## The calculated Young's modulus, formation energy, Poisson's ratio and bulk modulus of a set of crystals of space group P2_1

The table brings together 11 crystals of space group P2_1 and their Young's modulus, formation energy, Poisson's ratio and bulk modulus, every figure the result of a calculation with PBE, run in VASP.

| crystal | Young's modulus (GPa) | formation energy (eV/atom) | Poisson's ratio | bulk modulus (GPa) |
|---|---|---|---|---|
| CsSbH2O4 | 17.34 | −1.2841 | 0.311 | 15.3 |
| CsAsH2O4 | 19.05 | −1.3753 | 0.315 | 17.2 |
| ZrSiN2O | 101.88 | −1.7722 | 0.302 | 85.6 |
| HfSiN2O | 111.44 | −1.8281 | 0.302 | 93.9 |
| TiSiN2O | 123.58 | −1.7073 | 0.308 | 107.6 |
| Zr2TeSO2 | 108.03 | −2.2167 | 0.340 | 112.8 |
| Ru2Sb2TeS | 185.51 | −0.3187 | 0.236 | 117.2 |
| ZrGeO4 | 153.26 | −2.4302 | 0.356 | 177.2 |
| PtRuSiGe | 148.60 | −0.3780 | 0.369 | 189.4 |
| NiRuSi2 | 248.67 | −0.5964 | 0.303 | 210.2 |
| HfWO4 | 251.75 | −2.5192 | 0.323 | 236.5 |

- The bulk modulus spans the range from 15.3 GPa for CsSbH2O4 to 236.5 GPa for HfWO4.
- A higher Young's modulus tends to go with a higher bulk modulus in this table.
- One pair that breaks the pattern is Ru2Sb2TeS and PtRuSiGe. Although Ru2Sb2TeS has a higher Young's modulus (185.51 GPa, compared with 148.60 GPa for PtRuSiGe), its bulk modulus is lower (117.2 GPa, compared with 189.4 GPa).
- The series TiSiN2O 107.6 GPa, ZrSiN2O 85.6 GPa, HfSiN2O 93.9 GPa, in which only one element moves down its group, shows no steady trend in the bulk modulus.